## The electron affinity, band gap and ionisation energy of selected films with (110) faces, as calculated

For 11 films with (110) faces, we report the electron affinity, band gap and ionisation energy as obtained from calculations with r2SCAN+D3(BJ), run in VASP. The geometries come from an earlier relaxation with r2SCAN and were kept as they were for the present calculations.

```
crystal        crystal structure    film  electron affinity (eV)  band gap (eV)  ionisation energy (eV)
BaO2(110)                 I4/mmm  16.0 Å                     0.6            2.7                    3.34
Na3Sb(110)                 Fm-3m  10.7 Å                     2.7            0.7                    3.36
NaH(110)               rock salt  10.2 Å                     0.9            3.5                    4.35
CsTlICl(110)                P4mm   3.4 Å                     1.8            3.3                    5.11
InAs(110)            zinc blende   6.5 Å                     4.4            0.7                    5.13
CuCl(110)            zinc blende   9.4 Å                     3.9            1.5                    5.35
CsKF2(110)                P4/mmm   5.7 Å                     0.4            5.1                    5.45
AlAs(110)            zinc blende  18.1 Å                     4.3            1.3                    5.61
AlN(110)             zinc blende  15.5 Å                     2.5            3.3                    5.84
Li2SiO3(110)              Cmc2_1   4.7 Å                     1.4            4.5                    5.90
Na3BrCl2(110)             I4/mmm   8.6 Å                     1.3            5.6                    6.84
```

Looking at the band gap and the electron affinity side by side, one tends to fall as the other rises: a larger band gap mostly comes with a smaller electron affinity. An example that runs the other way is Li2SiO3(110), whose band gap of 4.5 eV is larger than the 2.7 eV of BaO2(110), while its electron affinity, 1.4 eV, is larger than the 0.6 eV found for BaO2(110).